The table below lists formation energy, Fermi velocity and density of states near the Fermi level for 11 crystals that contain ruthenium. These are calculated values, obtained with PBE using VASP 6.6.1.

```
crystal            formation energy (eV/atom)  mean Fermi velocity (×10⁵ m/s)  DOS within 0.2 eV of the Fermi level (states/eV per atom)
Co2NiRu (R3m)                          0.1331                           2.729                                                      1.402
LiCrRu2 (Heusler)                      0.0918                           3.443                                                      0.823
RhRu3 (R-3m)                           0.0697                           5.481                                                      1.090
MnPdPtRu (Pmmm)                       -0.0601                           3.314                                                      1.109
TiNiRuW (F-43m)                       -0.0951                           2.129                                                      1.156
AlCuIrRu (P4mm)                       -0.1795                           2.649                                                      0.903
NbCuRhRu (P4mm)                       -0.2167                           3.971                                                      0.447
Ti2RuMo (P2/m)                        -0.2595                           3.565                                                      1.090
Ta2FeRu (P4/mmm)                      -0.2629                           3.688                                                      0.680
AlGaCoRu (P4mm)                       -0.4458                           3.551                                                      0.599
ScGa2Ru (Heusler)                     -0.5034                           5.225                                                      0.442
```

Looking at the formation energy, the range runs from -0.5034 eV/atom for ScGa2Ru up to 0.1331 eV/atom for Co2NiRu. In most cases, a crystal whose density of states near the Fermi level is higher also has a formation energy that is higher.

An example that does not fit is TiNiRuW against LiCrRu2: 1.156 states/eV per atom against 0.823 states/eV per atom in density of states near the Fermi level, but -0.0951 eV/atom against 0.0918 eV/atom in formation energy, so the formation energy of TiNiRuW is lower. NbCuRhRu and ScGa2Ru almost match in density of states near the Fermi level (0.447 states/eV per atom, 0.442 states/eV per atom), and still the formation energy separates them clearly (-0.2167 eV/atom, -0.5034 eV/atom).